# Calculated work function and density of states near the Fermi level for films with (010) faces

For 13 films with (010) faces we calculated work function and density of states near the Fermi level with WC, using GPAW 26.7.0, and collected the results in the table. Structural relaxation was done beforehand, with PBE.

| crystal | crystal structure | film | work function (eV) | DOS within 0.2 eV of the Fermi level (states/eV per atom) |
|---|---|---|---|---|
| TaW(010) | Cmmm | 9.2 Å | 4.8 | 0.83 |
| HfNbC2(010) | Pmmn | 6.9 Å | 3.7 | 0.28 |
| CoReP(010) | Pnma | 7.6 Å | 5.2 | 0.93 |
| Ni2SiGe(010) | Pmn2_1 | 10.7 Å | 4.7 | 0.45 |
| CoNiB2(010) | Amm2 | 8.8 Å | 5.0 | 0.53 |
| TiNbO4(010) | Cmmm | 10.2 Å | 4.5 | 0.58 |
| IrWO4(010) | Cmmm | 13.5 Å | 5.1 | 0.37 |
| TiNbSiGe(010) | Cm | 5.4 Å | 4.3 | 0.58 |
| HfVSi4(010) | Amm2 | 7.1 Å | 4.6 | 0.42 |
| MoP2(010) | Cmc2_1 | 11.2 Å | 4.8 | 0.26 |
| NbW(010) | Cmme | 4.6 Å | 4.6 | 1.20 |
| CoCuSiGe(010) | Pmn2_1 | 16.9 Å | 4.7 | 0.49 |
| TiSi(010) | Cmmm | 10.5 Å | 3.7 | 0.71 |

We see no clear relation between the work function and the density of states near the Fermi level here. The 3 crystals that contain titanium have a mean work function of 4.2 eV. The others average 4.7 eV.